Calculated density of states near the Fermi level and Fermi velocity of crystals of space group F-43m

FLEUR calculations with WC gave the density of states near the Fermi level and Fermi velocity of the 15 crystals of space group F-43m in the table. Structures were relaxed beforehand with PBEsol. The mean atomic mass follows directly from each formula and is not an output of the calculations.

| crystal | DOS within 0.2 eV of the Fermi level (states/eV per atom) | mean atomic mass (u) | mean Fermi velocity (×10⁵ m/s) |
|---|---|---|---|
| CaLiAlCu | 0.610 | 34 | 4.14 |
| CaLiAlAg | 0.563 | 45 | 4.62 |
| Li2CuSn | 0.255 | 49 | 10.02 |
| TiGaFeCo | 0.189 | 58 | 2.32 |
| Li2InAg | 0.316 | 59 | 10.48 |
| AlCoNiRu | 1.027 | 61 | 1.91 |
| CaLiAlAu | 0.469 | 68 | 5.23 |
| Sc2CuSn | 1.873 | 68 | 1.50 |
| Na2AgSn | 0.388 | 68 | 7.05 |
| CaLiAlHg | 0.183 | 69 | 4.98 |
| AlNiRhRu | 1.333 | 72 | 2.18 |
| TiAlCuIr | 0.828 | 83 | 2.76 |
| AlCu2Au | 0.262 | 88 | 12.23 |
| AlNiRuW | 0.737 | 93 | 2.98 |
| LuZnInNi | 0.466 | 103 | 5.09 |

No crystal in the table exceeds Sc2CuSn in density of states near the Fermi level (1.873 states/eV per atom), and none falls below CaLiAlHg (0.183 states/eV per atom). On the whole, the Fermi velocity is lower for crystals whose density of states near the Fermi level is higher. Not every pair fits. Although the density of states near the Fermi level of CaLiAlAu is higher than that of TiGaFeCo (0.469 states/eV per atom, 0.189 states/eV per atom), its Fermi velocity, 5.23 ×10⁵ m/s, is higher than the 2.32 ×10⁵ m/s of TiGaFeCo. If the table is split, the 3 crystals that contain ruthenium come to a mean density of states near the Fermi level of 1.032 states/eV per atom, the rest to 0.533 states/eV per atom. The series CaLiAlCu 0.610 states/eV per atom, CaLiAlAg 0.563 states/eV per atom, CaLiAlAu 0.469 states/eV per atom shows the density of states near the Fermi level decreasing steadily as the changing element moves down its group.